For this exercise, the density and Young's modulus of 8 crystals of space group R-3m that contain oxygen were calculated with MACE-MPA-0+D3(BJ), using MACE, and collected in the table below. The mean atomic mass in the table was not a result of the calculations but followed directly from the formula.

| crystal | mean atomic mass (u) | density (g/cm³) | Young's modulus (GPa) |
|---|---|---|---|
| MgZnO2 | 30.42 | 5.2 | 217.63 |
| LiCoO2 | 24.47 | 4.9 | 186.99 |
| AlGaAg2O4 | 47.06 | 6.7 | 161.68 |
| Ga3InCd2O8 | 48.34 | 6.6 | 132.48 |
| MgHgO2 | 64.22 | 7.9 | 78.47 |
| ScZn2Ga3O8 | 36.63 | 5.5 | 184.96 |
| Al2AsCNO | 28.48 | 4.1 | 183.00 |
| Mg4Zn3O7 | 28.95 | 5.0 | 227.88 |

The Young's modulus was highest for Mg4Zn3O7 and lowest for MgHgO2, with values of 227.88 GPa and 78.47 GPa. The table showed a tendency for the mean atomic mass to be lower in crystals whose Young's modulus was higher. This did not hold for MgZnO2 and Al2AsCNO. Although the Young's modulus was higher for MgZnO2 (217.63 GPa) than for Al2AsCNO (183.00 GPa), the mean atomic mass of MgZnO2 (30.42 u) was higher than that of Al2AsCNO (28.48 u). Taking only the 3 crystals that contain zinc, we obtained a mean Young's modulus of 210.16 GPa, compared with 148.52 GPa for all others.

It should be kept in mind that calculations like these do not show whether all of these crystals can be made. Some exist only on paper.